**The band gap, effective hole mass and effective electron mass of crystals of space group R3**

The values in the table are the band gap, effective hole mass and effective electron mass of 17 crystals of space group R3, each calculated with r2SCAN in VASP 6.6.1.

| crystal | band gap (eV) | hole mass (mₑ) | electron mass (mₑ) |
|---|---|---|---|
| In5BN6 | 0.449 | 0.751 | 0.1 |
| ScIn5N6 | 0.916 | 0.379 | 0.1 |
| GaIn3S6 | 0.922 | 0.688 | 0.1 |
| MgCdGePbO6 | 1.008 | 1.879 | 0.2 |
| ScAl2GaSe6 | 1.127 | 0.859 | 0.4 |
| AlFe2BiO6 | 1.304 | 1.382 | 1.8 |
| Ag6AsPS6 | 1.398 | 0.568 | 0.5 |
| Ti2ZnGeO6 | 1.638 | 4.370 | 2.0 |
| TaNbAg2O6 | 2.260 | 1.825 | 0.8 |
| Al2Ga3InN6 | 2.452 | 0.588 | 0.2 |
| LiSn2BiO6 | 2.582 | 1.768 | 0.8 |
| Li2SnTeO6 | 2.704 | 2.490 | 0.5 |
| ScInBi2O6 | 3.377 | 3.227 | 0.7 |
| YAlGaInO6 | 3.474 | 2.284 | 0.4 |
| NaHf2BiO6 | 3.670 | 2.816 | 0.6 |
| LuAlGa2O6 | 3.894 | 2.037 | 0.3 |
| LaLuYAlO6 | 4.575 | 2.586 | 0.6 |

Where the effective hole mass was larger, the band gap was usually larger too. One exception was MgCdGePbO6 compared with Al2Ga3InN6. Its effective hole mass was larger, at 1.879 mₑ versus 0.588 mₑ, but its band gap, at 1.008 eV, was smaller than the 2.452 eV of Al2Ga3InN6. No crystal in the table exceeded the effective hole mass of Ti2ZnGeO6, which came to 4.370 mₑ, and none fell below the 0.379 mₑ of ScIn5N6. For the 11 crystals that contain oxygen, the average effective hole mass was 2.424 mₑ. The remaining crystals averaged 0.639 mₑ.